Poisson's ratio, density, elastic constant C12 and transverse speed of sound of crystals of space group Fm-3m

The table below gives the Poisson's ratio, density, elastic constant C12 and transverse speed of sound for 10 crystals of space group Fm-3m. All numbers come from PET-OMat-S calculations run in UPET.

\begin{tabular}{lrrrr}
\hline
crystal & Poisson's ratio & density (g/cm³) & C12 (GPa) & transverse speed of sound (km/s) \\
\hline
AgPt7 & 0.3854 & 19.431 & 201 & 1.7 \\
TaNb3 & 0.4692 & 10.434 & 148 & 1.0 \\
Cu7W & 0.3790 & 10.330 & 142 & 2.0 \\
BaSrRu2O6 & 0.3082 & 6.723 & 110 & 3.2 \\
LaNi2PbS6 & 0.4343 & 5.738 & 68 & 1.4 \\
FeCo8Se8 & 0.3139 & 6.995 & 64 & 2.4 \\
Ba2LaNbO6 & 0.3378 & 5.913 & 64 & 2.7 \\
Rb2KScF6 & 0.3080 & 3.170 & 13 & 2.1 \\
Rb2PtCl6 & 0.2656 & 3.589 & 9 & 1.4 \\
La2CrFeO6 & -0.0513 & 6.549 & -21 & 3.6 \\
\hline
\end{tabular}

In most cases, a higher elastic constant C12 goes with a higher density. Comparing LaNi2PbS6 and La2CrFeO6 shows an exception. The elastic constant C12 is higher for LaNi2PbS6 (68 GPa) than for La2CrFeO6 (-21 GPa). The density, however, is lower for LaNi2PbS6 (5.738 g/cm³) than for La2CrFeO6 (6.549 g/cm³). The table spans values of the density from 3.170 g/cm³ to 19.431 g/cm³. The top value is found for AgPt7. The bottom value is found for Rb2KScF6.